**Computed values of formation energy and lattice parameter a across crystals of space group P4mm that contain nitrogen**

Calculations with PBEsol in VASP 6.6.1 were carried out for 10 crystals of space group P4mm that contain nitrogen. The table gives the resulting formation energy and lattice parameter a. The mean atomic mass requires no calculation of the crystal, as it is fixed by the chemical formula.

```
crystal      mean atomic mass (u)  formation energy (eV/atom)   a (Å)
In3Au3As2N2                111.32                       0.501  4.2200
Mn6ZnAgCN                   52.89                      −0.094  3.7887
HfNb2WN2                    96.03                      −0.733  3.1190
YAlInN3                     45.45                      −0.820  3.2958
Ca2TaGaN4                   48.36                      −0.981  3.7960
TiNb5CN5                    49.54                      −1.243  3.0854
ZrNb5CN5                    53.15                      −1.247  3.1257
YSc4BN6                     30.30                      −1.383  3.2239
YSc4InN6                    38.97                      −1.642  3.2333
YSc4GaN6                    35.21                      −1.663  3.1890
```

The highest formation energy in the table belongs to In3Au3As2N2 (0.501 eV/atom), the lowest to YSc4GaN6 (−1.663 eV/atom). In general, the formation energy is higher where the mean atomic mass is higher, with some exceptions. Not every pair follows the trend, however. ZrNb5CN5 has a higher mean atomic mass than YAlInN3, with 53.15 u compared with 45.45 u, but its formation energy of −1.247 eV/atom is lower than the −0.820 eV/atom of YAlInN3. The 3 crystals that contain scandium have a mean formation energy of −1.563 eV/atom, compared with −0.660 eV/atom for the remaining ones. Mn6ZnAgCN and ZrNb5CN5 differ little in mean atomic mass, with 52.89 u and 53.15 u respectively, but considerably in formation energy, with −0.094 eV/atom and −1.247 eV/atom.